This entry collects 9 point defects in crystals that contain platinum. For each one, the distance to the site's neighbours and change in volume per atom were calculated with PET-OMat-S, and the runs were done in UPET.

```
crystal	crystal structure	defect	mean distance to neighbours (Å)	change in volume (%)
Pt3Ge2	Cmcm	12.5% Bi	2.7796	3.64
Pt2SiGe	Pm	25% Sb	2.8452	3.44
PtBi2	Pa-3	12.5% Ag	2.9401	1.29
PdPtSi2	Cc	6.25% Ga	2.6641	0.40
Ni7Pt	Fm-3m	Cu-doped, cell of 32 atoms	2.5515	0.23
Fe5Co4Pt	P4/mmm	25% Ni	2.6241	-0.03
MnPt3	Cu3Au type	11.1% Co	2.7572	-0.22
Mg3AlPt2	Fd-3m	Fe-doped, cell of 24 atoms	2.7717	-1.09
Pt3Te4	R-3m	S-doped, cell of 28 atoms	2.5066	-1.12
```

Of all entries, Pt3Ge2 with 12.5% Bi has the largest change in volume per atom (3.64 %) and S-doped Pt3Te4 has the smallest change in volume per atom (−1.12 %). As a rough rule in this set, the larger the change in volume per atom, the larger the distance to the site's neighbours, with some pairs breaking the pattern. A case that breaks the pattern is Cu-doped Ni7Pt. Its change in volume per atom of 0.23 % is larger than the −1.09 % of Fe-doped Mg3AlPt2, and yet its distance to the site's neighbours, at 2.5515 Å, is smaller than the 2.7717 Å of Fe-doped Mg3AlPt2.